## A look at density of states near the Fermi level and maximum atomic spin moment in crystals of two elements

For 10 crystals of two elements, we calculated the density of states near the Fermi level and maximum atomic spin moment. The calculations used r2SCAN and were carried out in Quantum ESPRESSO. These calculations start from structures relaxed with PBE.

```
crystal,structure,DOS within 0.2 eV of the Fermi level (states/eV per atom),max. spin moment of an atom (μB)
MnO,wurtzite,0.03,4.1
FeCo,CsCl type,0.25,3.2
MnS2,Pnnm,0.36,2.6
FeB,Cmcm,0.43,2.2
AlCo,R-3m,0.65,1.5
TiSi2,fluorite,0.67,0.6
FeCo,R-3m,0.70,3.0
FeSi,zinc blende,0.93,2.5
Ni3Pt,Cmmm,1.15,0.9
Ti3Ag,Cu3Au type,1.67,0.0
```

Of all the crystals here, MnO has the largest maximum atomic spin moment, at 4.1 μB. Ti3Ag has the smallest, at 0.0 μB. Crystals with a higher density of states near the Fermi level tend to have a smaller maximum atomic spin moment.

FeCo (R-3m) and FeB break the pattern. The density of states near the Fermi level of FeCo (R-3m), 0.70 states/eV per atom, is higher than the 0.43 states/eV per atom of FeB. Even so, its maximum atomic spin moment is larger: 3.0 μB against 2.2 μB. Split the table in two. The 4 crystals that contain iron average 2.7 μB in maximum atomic spin moment, and the remaining ones average 1.6 μB.